For 7 crystals that contain selenium, the band gaps were calculated with HSEsol using VASP. The results are collected in the following table. The geometries were not relaxed in these calculations but taken from an earlier relaxation with r2SCAN+D3(BJ). The mean atomic mass is not a product of the calculations. It is fixed by the chemical formula.

```json
[
  {"crystal": "HfPtSe4", "structure": "P2/m", "mean atomic mass (u)": 114.91, "band gap (eV)": 0.65},
  {"crystal": "HfTiSe4", "structure": "P2/m", "mean atomic mass (u)": 90.37, "band gap (eV)": 0.39},
  {"crystal": "Ga2TeSe", "structure": "P-6m2", "mean atomic mass (u)": 86.50, "band gap (eV)": 0.88},
  {"crystal": "MoSe2", "structure": "P6_3/mmc", "mean atomic mass (u)": 84.63, "band gap (eV)": 1.34},
  {"crystal": "CuBiSeCl2", "structure": "Cmcm", "mean atomic mass (u)": 84.48, "band gap (eV)": 1.65},
  {"crystal": "ZnSiSe3", "structure": "R-3", "mean atomic mass (u)": 66.08, "band gap (eV)": 1.55},
  {"crystal": "Al2TeSe", "structure": "P-6m2", "mean atomic mass (u)": 65.13, "band gap (eV)": 1.54}
]
```

CuBiSeCl2 shows the largest band gap, 1.65 eV, whereas HfTiSe4 shows the smallest, 0.39 eV. On the whole, the mean atomic mass is lower where the band gap is larger, though the tendency is not strict. The tendency does not hold for CuBiSeCl2 and Al2TeSe. Although the band gap of CuBiSeCl2 is larger (1.65 eV, compared with 1.54 eV), its mean atomic mass of 84.48 u is higher than the 65.13 u of Al2TeSe.